The ionisation energy and surface energy given here for 12 films that contain aluminium are calculated values, obtained with PBE in ABINIT.

| crystal | crystal structure | film | ionisation energy (eV) | surface energy (J/m²) |
|---|---|---|---|---|
| Al2S3(10-11) | R-3c | 5.0 Å | 6.226 | 0.40 |
| LiAlO2(001) | P4_12_12 | 4.7 Å | 6.057 | 1.57 |
| Al5GaN6(10-10) | P31m | 14.1 Å | 5.847 | 2.23 |
| MgAlGaO4(11-20) | R3m | 7.9 Å | 5.782 | 0.88 |
| AlGa4P5(100) | Imm2 | 3.9 Å | 5.688 | 0.61 |
| AlGaInP3(010) | Cm | 4.0 Å | 5.686 | 0.57 |
| GaAlP2(11-20) | R3m | 5.8 Å | 5.583 | 0.88 |
| AlB2P3(110) | Cmc2_1 | 5.2 Å | 5.470 | 1.13 |
| AlGa3AsP3(010) | Cm | 7.9 Å | 5.374 | 0.71 |
| Al5Sb2P3(11-20) | R3m | 6.1 Å | 5.098 | 0.65 |
| Al4C3(10-11) | R-3m | 5.8 Å | 4.273 | 1.47 |
| Sc2AlN3(001) | I4/mmm | 6.5 Å | 3.022 | 0.90 |

The surface energy and the ionisation energy vary largely independently of each other in the table.